Band gap and ionisation energy of single layers that contain bromine

Using PBE+D3(BJ) in GPAW 26.7.0, we computed the band gap and ionisation energy of 12 single layers that contain bromine. The table summarizes what came out.

```
crystal      band gap (eV)  ionisation energy (eV)
CuTeBr                 0.8                    5.02
MoTe4Br                1.0                    5.12
LiCuBr2                2.4                    5.47
NbInP2Br2              0.4                    5.80
NaLiNb2Br12            1.5                    6.69
SbBrO                  1.8                    6.72
ZnGeBr6                1.5                    6.90
CdHgBr4                2.3                    7.01
ZnCdBr4                3.4                    7.06
BiBr3                  3.0                    7.14
CdBr2                  3.3                    7.19
Mg2BrCl3               5.6                    7.86
```

The table shows a positive tendency between band gap and ionisation energy. A larger band gap mostly comes with a higher ionisation energy. When LiCuBr2 and ZnGeBr6 are compared, the tendency is reversed: LiCuBr2 has the larger band gap, 2.4 eV against 1.5 eV, yet its ionisation energy is lower, 5.47 eV against 6.90 eV.